**Volume per atom, maximum zone-centre phonon frequency without LO shift and lattice thermal conductivity at 300 K of crystals of space group P2_1/c**

The table below collects the volume per atom, maximum zone-centre phonon frequency without LO shift and lattice thermal conductivity at 300 K for 6 crystals of space group P2_1/c, computed with PBEsol in the unnamed code.

```
crystal  volume per atom (Å³)  max. phonon at Γ, no LO shift (cm⁻¹)  lattice thermal conductivity at 300 K (W/(m K))
RhAs2                  17.143                                   299                                             28.6
IrAs2                  17.407                                   318                                             30.7
CoAs2                  15.008                                   332                                             27.9
ZrO2                   11.626                                   736                                             10.5
HfO2                   11.424                                   756                                             12.3
TiO2                    9.538                                   779                                             10.6
```

As a rough rule in this table, a higher maximum zone-centre phonon frequency without LO shift goes along with a smaller volume per atom, with some exceptions. One exception is IrAs2 against RhAs2: IrAs2 has the higher maximum zone-centre phonon frequency without LO shift (318 cm⁻¹ against 299 cm⁻¹), yet its volume per atom is larger, 17.407 Å³ against 17.143 Å³.